**Table of band gap, density and mean nearest-neighbour distance for crystals that contain caesium**

I ran PBE calculations in Quantum ESPRESSO for 13 crystals that contain caesium, and the table gives their band gap, density and mean nearest-neighbour distance. Mean atomic masses are taken from the formulas and are not calculated results.

```
crystal              band gap (eV)  mean atomic mass (u)  density (g/cm³)  mean nearest-neighbour distance (Å)
Cs2CuF6 (Fm-3m)                0.0                  49.3            3.893                                2.170
Cs2Al2SO3 (R-3m)               3.5                  50.0            3.954                                2.256
Cs2Ga2SO3 (R-3m)               1.9                  60.7            4.399                                2.325
Cs2AuPdF6 (Fm-3m)              0.0                  68.3            6.212                                2.362
CsPbF3 (Amm2)                  3.1                  79.4            5.688                                2.601
Cs2Cd3SeN2 (P6/mmm)            0.0                  88.8            3.965                                2.644
Cs2YInBrCl5 (I4mm)             3.5                  72.7            3.115                                2.929
Cs3SbAsBr9 (P3m1)              2.0                  93.9            3.987                                2.963
CsLi2I3 (Immm)                 3.7                  87.9            3.836                                3.021
Cs3TlPb4Br12 (Pm)              2.8                 119.5            5.050                                3.127
Cs4PbCl6 (R-3c)                4.3                  86.5            3.582                                3.163
Cs2HfI6 (Fm-3m)                2.2                 134.0            4.638                                3.171
Cs3Rb2Cl5 (P4/mmm)             4.9                  74.7            3.533                                3.554
```

Of the crystals in the table, Cs3Rb2Cl5 has the largest mean nearest-neighbour distance, at 3.554 Å, and Cs2CuF6 has the smallest mean nearest-neighbour distance, at 2.170 Å. Crystals with a larger mean nearest-neighbour distance mostly have a higher mean atomic mass as well. Cs3Rb2Cl5 does not follow this: its mean nearest-neighbour distance is larger than that of Cs3SbAsBr9 (3.554 Å against 2.963 Å), yet its mean atomic mass is lower (74.7 u against 93.9 u). For Cs4PbCl6 the mean atomic mass is 86.5 u and for Cs2HfI6 it is 134.0 u, a clear difference, even though their mean nearest-neighbour distance values, 3.163 Å and 3.171 Å, are nearly the same.